# Crystals of four elements compared by mean nearest-neighbour distance, net spin moment per atom and formation energy

The table below lists the mean nearest-neighbour distance, net spin moment per atom and formation energy of 8 crystals of four elements. All values were calculated with PBE in VASP 6.6.1.

| crystal | structure | mean nearest-neighbour distance (Å) | net moment per atom (μB) | formation energy (eV/atom) |
|---|---|---|---|---|
| Mn2BiPO6 | R3m | 1.839 | 0.80 | -1.47 |
| La2AlRuO6 | R-3 | 2.031 | 0.10 | -2.70 |
| CsVAs2Te7 | C2 | 2.773 | 0.18 | -0.17 |
| TiV2WSe8 | C2/m | 2.512 | 0.29 | -0.58 |
| TaV4RuO12 | Cmmm | 1.918 | 0.17 | -2.27 |
| MnHgPb2O4 | P4/mmm | 2.255 | 0.00 | -1.11 |
| HfVNiSi2 | I-4m2 | 2.452 | 0.07 | -0.50 |
| TaMnZnAl9 | P-6m2 | 2.657 | 0.15 | -0.01 |

The mean nearest-neighbour distance and the formation energy tend to go together in this table: a larger mean nearest-neighbour distance usually comes with a higher formation energy. Compare La2AlRuO6 with Mn2BiPO6. Although La2AlRuO6 has the larger mean nearest-neighbour distance (2.031 Å versus 1.839 Å), its formation energy of -2.70 eV/atom is lower than the -1.47 eV/atom of Mn2BiPO6. The mean nearest-neighbour distance is largest for CsVAs2Te7 (2.773 Å) and smallest for Mn2BiPO6 (1.839 Å).